The values below are density of states near the Fermi level, net spin moment per atom and work function of 9 films that contain platinum, computed with PBE as implemented in SIESTA 5.4.2. A prior relaxation with PBEsol provided the crystal structures for these calculations.

```
crystal	crystal structure	film	DOS within 0.2 eV of the Fermi level (states/eV per atom)	net moment per atom (μB)	work function (eV)
FePt(101)	P4/mmm	4.4 Å	0.9	1.811	4.69
Fe2NiPt(110)	Pmmm	4.2 Å	1.1	1.810	4.77
Fe2PdPt(110)	Pmmm	4.3 Å	0.8	1.741	4.80
CoPt(11-20)	WC type	9.4 Å	1.2	1.135	4.51
CoNiPt(100)	P4/nmm	6.6 Å	1.3	0.985	4.39
FeNi2Pd2Pt(100)	C2	8.7 Å	1.1	0.905	5.02
Ni6Pt(100)	C2/m	10.0 Å	1.6	0.645	4.22
Ni3PdPt(100)	–	7 Å, Pt at the surface	1.7	0.587	5.11
Ni2Pt(10-11)	P-3m1	10.7 Å	1.6	0.562	4.67
```

- Of all entries, FePt(101) has the largest net spin moment per atom, 1.811 μB, and Ni2Pt(10-11) the smallest, 0.562 μB.
- Where the density of states near the Fermi level is higher, the net spin moment per atom is usually smaller.
- The tendency does not hold for CoPt(11-20) and FeNi2Pd2Pt(100). With 1.2 states/eV per atom against 1.1 states/eV per atom, CoPt(11-20) leads in density of states near the Fermi level, while its net spin moment per atom of 1.135 μB is larger than the 0.905 μB of FeNi2Pd2Pt(100).